Crystals of space group P2/m and their shear modulus and Debye temperature

The table below lists the shear modulus and Debye temperature of 11 crystals of space group P2/m. All values were calculated with EAM in LAMMPS.

```
crystal     shear modulus (GPa)  elastic Debye temperature (K)
ReW3                      206.8                          429.6
W3Mo5                     135.4                          419.2
TaW6Mo                    139.5                          368.3
Fe2Ni4CuPt                 61.2                          350.0
CoNiPd2                    56.2                          329.6
Ta5W3                      94.9                          299.8
CoNi2Pt3                   59.5                          272.6
Ta7W                       75.5                          270.1
FeNi2Pt3                   54.7                          262.0
Ni2AgAu                    37.1                          241.2
Ag2Au2Pt                   36.6                          198.2
```

The Debye temperature was highest for ReW3, at 429.6 K, and lowest for Ag2Au2Pt, at 198.2 K. On the whole, the Debye temperature increased with the shear modulus, so that crystals with a higher shear modulus mostly had a higher Debye temperature. This did not hold for Ta7W and CoNiPd2. The shear modulus of Ta7W, 75.5 GPa, exceeded that of CoNiPd2, 56.2 GPa, but the Debye temperature of Ta7W was lower, at 270.1 K against 329.6 K.